# Table of volume per atom and lattice parameter c for crystals of space group Cmmm that contain arsenic

The volume per atom and lattice parameter c of 8 crystals of space group Cmmm that contain arsenic follow. They were calculated with CP2K, using PBE. PBE slightly overestimates volumes as a rule. This makes densities slightly too low.

| crystal | volume per atom (Å³) | c (Å) |
|---|---|---|
| TaAsO4 | 12.384 | 3.1315 |
| Al4Sb3As | 21.652 | 3.4944 |
| TaAsS4 | 21.567 | 3.5829 |
| AlAsS4 | 19.877 | 3.6796 |
| Na3ScAs2 | 30.329 | 3.7078 |
| TaAsSe4 | 25.430 | 3.7371 |
| NbAsSe4 | 25.462 | 3.7410 |
| TaAsTe4 | 31.811 | 4.0149 |

In most cases a larger volume per atom goes with a larger lattice parameter c. This is a tendency, not a law. Compare Al4Sb3As and AlAsS4. The volume per atom of Al4Sb3As is larger: 21.652 Å³ against 19.877 Å³. But its lattice parameter c is smaller: 3.4944 Å against 3.6796 Å.